### Ionisation energy and band gap of films that contain gallium

Below are ionisation energy and band gap of 9 films that contain gallium. All values were calculated in VASP with r2SCAN+D4. Geometries come from a prior relaxation with r2SCAN.

| crystal | crystal structure | film | ionisation energy (eV) | band gap (eV) |
|---|---|---|---|---|
| AlGaInN3(100) | P2_1 | 9.8 Å | 5.54 | 1.71 |
| Ga3Sb2As(010) | Imm2 | 19.0 Å | 4.74 | 0.57 |
| GaInP2(11-20) | P3m1 | 8.0 Å | 5.65 | 1.97 |
| AlGa2P3(100) | C2 | 17.3 Å | 5.67 | 1.44 |
| Ga2AsN(11-20) | P3m1 | 7.1 Å | 5.18 | 0.88 |
| Al5GaN6(10-10) | P31m | 14.1 Å | 6.02 | 3.49 |
| GaAs(11-20) | wurtzite | 10.2 Å | 5.35 | 1.57 |
| Al2GaBi3(010) | Imm2 | 20.2 Å | 4.35 | 0.23 |
| AlGa2As3(010) | Imm2 | 6.0 Å | 5.50 | 0.57 |

Ionisation energy and band gap tend to rise together. The trend does not hold for AlGa2P3(100) and AlGaInN3(100). AlGa2P3(100) has the higher ionisation energy, 5.67 eV against 5.54 eV, but its band gap is smaller, 1.44 eV against 1.71 eV. The highest ionisation energy belongs to Al5GaN6(10-10), at 6.02 eV. The lowest ionisation energy belongs to Al2GaBi3(010), at 4.35 eV.